## Electron affinity, band gap and ionisation energy calculated for films with (11-20) faces

Calculated values of the electron affinity, band gap and ionisation energy are reported for 15 films with (11-20) faces. All calculations were performed with VASP at the PBE level. The geometries used here were obtained from an earlier relaxation with r2SCAN.

```
crystal,crystal structure,film,electron affinity (eV),band gap (eV),ionisation energy (eV)
Zr2HfS6(11-20),P-3m1,7.0 Å,4.7,1.10,5.819
CdZnS2(11-20),R3m,9.9 Å,4.0,1.90,5.947
CdHClO(11-20),P6_3mc,9.1 Å,4.0,2.93,6.966
MgZnO2(11-20),R-3m,7.5 Å,4.0,0.75,4.707
InP(11-20),wurtzite,8.3 Å,3.9,1.50,5.373
GeSnTeSe(11-20),R3m,4.2 Å,3.8,0.91,4.717
CdSe(11-20),wurtzite,4.3 Å,3.7,2.17,5.904
AlGaIn3Sb5(11-20),R3m,4.5 Å,3.7,1.15,4.876
Al2PN(11-20),P3m1,6.9 Å,3.7,1.55,5.271
MgCdSeS(11-20),P3m1,4.2 Å,3.5,2.79,6.329
CaCd2P2(11-20),P-3m1,4.3 Å,3.5,1.17,4.652
Si3Ge2Sn(11-20),P3m1,"6.0 Å, H-capped",3.2,1.48,4.719
ScAlO3(11-20),R3c,7.6 Å,2.8,3.72,6.529
BaNa2S2(11-20),P-3m1,13.6 Å,1.9,2.48,4.375
KClO3(11-20),R3m,8.6 Å,1.1,5.39,6.488
```

The ionisation energies range from 4.375 eV for BaNa2S2(11-20) to 6.966 eV for CdHClO(11-20). In most cases, the band gap is larger where the ionisation energy is higher. This tendency is not followed by Zr2HfS6(11-20) and BaNa2S2(11-20). Although the ionisation energy of Zr2HfS6(11-20) is higher (5.819 eV against 4.375 eV), its band gap of 1.10 eV is smaller than the 2.48 eV of BaNa2S2(11-20). Averaged over the 4 crystals that contain oxygen, the ionisation energy amounts to 6.173 eV. The average over the rest of the table is 5.271 eV.